Using CP2K with PBE+D3, we computed the electron affinity and band gap of 10 films that contain germanium. The table gives the values. The structures used here had been relaxed beforehand with PBEsol.

```
crystal          crystal structure              film  electron affinity (eV)  band gap (eV)
GeSnO4(010)                   Cmmm            13.1 Å                   6.402          0.972
GeO2(100)                   rutile             6.6 Å                   6.143          2.278
Ge3N4(0001)                 P6_3/m             4.6 Å                   5.696          0.415
SiGeO4(010)                   Cmmm            15.3 Å                   5.359          2.277
Ge2SiN4(010)                P2_1/m             7.6 Å                   4.884          1.027
SiGe2Sn(010)                  Fmm2  14.8 Å, H-capped                   4.079          0.341
Ge3Sn(11-20)                   R3m   8.3 Å, H-capped                   3.741          0.797
SiGe3Sn2(11-20)               P3m1   8.4 Å, H-capped                   3.279          0.965
Si3GeSn2(11-20)               P3m1   6.2 Å, H-capped                   3.279          1.489
Li2GeO3(100)                Cmc2_1             9.6 Å                   2.548          3.769
```

Across the table, the band gap gave no clear indication of the electron affinity. GeSnO4(010) and SiGe3Sn2(11-20) were close in band gap, at 0.972 eV and 0.965 eV, yet far apart in electron affinity, at 6.402 eV and 3.279 eV. The 4 crystals that contain oxygen had a mean band gap of 2.324 eV, the others one of 0.839 eV.